Crystals that contain aluminium and their mean nearest-neighbour distance, Poisson's ratio and elastic constant C12

For 8 crystals that contain aluminium, the table gives the mean nearest-neighbour distance, Poisson's ratio and elastic constant C12. The calculations used MACE-MPA-0 as implemented in MACE.

| crystal | structure | mean nearest-neighbour distance (Å) | Poisson's ratio | C12 (GPa) |
|---|---|---|---|---|
| Al4AsP3O16 | I-4 | 1.6080 | 0.14 | 2 |
| ZnAl5O8 | F-43m | 1.8933 | 0.29 | 165 |
| Ti3AlC2 | P6_3/mmc | 2.2320 | 0.20 | 101 |
| Cr6AlGa | Pm-3 | 2.3566 | 0.24 | 87 |
| Ti4Al6Co7 | Im-3m | 2.4781 | 0.34 | 132 |
| Al2SbAs | P-4m2 | 2.5435 | 0.30 | 28 |
| AlInSe3 | R32 | 2.6169 | 0.36 | 58 |
| AlCu2Ag2 | R3m | 2.6383 | 0.35 | 76 |

At 0.36, the Poisson's ratio of AlInSe3 is the highest in the set. The Poisson's ratio of Al4AsP3O16 is the lowest, at 0.14. Crystals with a larger mean nearest-neighbour distance mostly have a higher Poisson's ratio as well. Compare Ti3AlC2 and ZnAl5O8. The mean nearest-neighbour distance is 2.2320 Å for Ti3AlC2 and 1.8933 Å for ZnAl5O8. The Poisson's ratio of Ti3AlC2, 0.20, is nevertheless lower than that of ZnAl5O8, 0.29.